For 6 crystals that contain carbon, the density, formation energy and volume per atom were calculated with optB88-vdW using CP2K, and the results are collected in the table below. The mean atomic mass is determined by the formula and does not depend on the calculations.

| crystal | density (g/cm³) | formation energy (eV/atom) | mean atomic mass (u) | volume per atom (Å³) |
|---|---|---|---|---|
| Si2GeC3 (Cm) | 3.40 | 0.6844 | 27 | 13.43 |
| Zr2HfCN2 (P3m1) | 8.98 | -1.7382 | 67 | 12.36 |
| TaWCN (P-6m2) | 15.04 | -0.7279 | 98 | 10.79 |
| Si4Ge3C (P-43m) | 3.81 | 0.2224 | 43 | 18.62 |
| HfTaCN (R3m) | 14.03 | -1.4017 | 96 | 11.40 |
| TiTa2VC2 (Pm) | 10.43 | -0.6510 | 81 | 12.86 |

If the crystals are sorted by mean atomic mass, they fall in exactly the same order as when sorted by density, without exception. Averaged over the 3 crystals that contain tantalum, the density is 13.17 g/cm³. The remaining crystals average 5.40 g/cm³. The density ranges from 3.40 g/cm³ for Si2GeC3 to 15.04 g/cm³ for TaWCN.